The maximum atomic spin moment and gap between filled and empty levels given here for 9 point defects in crystals that contain sulfur are results of r2SCAN calculations run in the unnamed plane-wave code. Before these calculations, the structures were relaxed with PBE.

```
crystal        crystal structure                                      defect  max. spin moment of an atom (μB)  gap between filled and empty levels (eV)
FeBiSO2                     P4mm         Bi-on-Fe antisite, cell of 30 atoms                              3.64                                      0.59
Cr4AlCuS8                  F-43m                  Cd-doped, cell of 28 atoms                              2.77                                      0.00
KCrP2S7                       C2                                    14.3% As                              2.67                                      1.18
CdSO4                     Pmn2_1                  Cu-doped, cell of 24 atoms                              0.70                                      1.04
NbAu3Se3S                    R3m                  Mo-doped, cell of 32 atoms                              0.64                                      0.00
SnS2                       Fd-3m                Sn vacancy, cell of 47 atoms                              0.48                                      0.26
Al2S3                       P6_1  Al vacancy (5-fold site), cell of 29 atoms                              0.33                                      0.61
Cd5Se2S3                      Cm                                    16.7% Bi                              0.22                                      0.38
Mg2Zn3SnSe3S3               P31m                  Sb-doped, cell of 36 atoms                              0.16                                      0.23
```

Crystals that contain selenium, 3 in number, have a mean gap between filled and empty levels of 0.20 eV, while the rest average 0.61 eV. In this set, the maximum atomic spin moment does not follow the gap between filled and empty levels in any clear way.